## Computed values for crystals of three elements: band gap and effective electron mass

With PBE+U in SIESTA 5.4.2, the band gap and effective electron mass were calculated for 11 crystals of three elements. The results are listed in the table. Relaxation of the structures was done beforehand, with PBE. The column of mean atomic mass comes from the formula, not from the calculations.

| crystal | structure | band gap (eV) | electron mass (mₑ) | mean atomic mass (u) |
|---|---|---|---|---|
| GeSnO4 | Pmn2_1 | 0.43 | 0.15 | 42.56 |
| MgPbO3 | R3c | 0.86 | 0.28 | 55.90 |
| MgTiO3 | cubic perovskite | 1.59 | 0.31 | 24.03 |
| HfMnO3 | R-3 | 3.71 | 0.43 | 56.29 |
| TiGeO4 | Pmn2_1 | 1.75 | 0.50 | 30.75 |
| TaCuO3 | R-3c | 1.14 | 0.58 | 58.50 |
| SiGeO4 | C2 | 4.28 | 0.78 | 27.45 |
| TiWO5 | Cc | 2.05 | 1.32 | 44.53 |
| Ti2GeO6 | C2 | 3.99 | 1.65 | 29.37 |
| V2Cu2O7 | C2/m | 1.85 | 2.22 | 31.00 |
| KNiF3 | cubic perovskite | 4.54 | 2.28 | 30.96 |

Of all entries, the effective electron mass of KNiF3 is largest (2.28 mₑ). That of GeSnO4 is smallest (0.15 mₑ). A tendency is seen between effective electron mass and band gap. Where the effective electron mass is larger, the band gap is mostly larger too. Against this tendency, the band gap of V2Cu2O7 (1.85 eV) is smaller than that of SiGeO4 (4.28 eV), although V2Cu2O7 has a larger effective electron mass (2.22 mₑ against 0.78 mₑ). TaCuO3 and HfMnO3 also go against the tendency. TaCuO3 has the larger effective electron mass (0.58 mₑ against 0.43 mₑ). Yet its band gap is smaller than that of HfMnO3: 1.14 eV against 3.71 eV.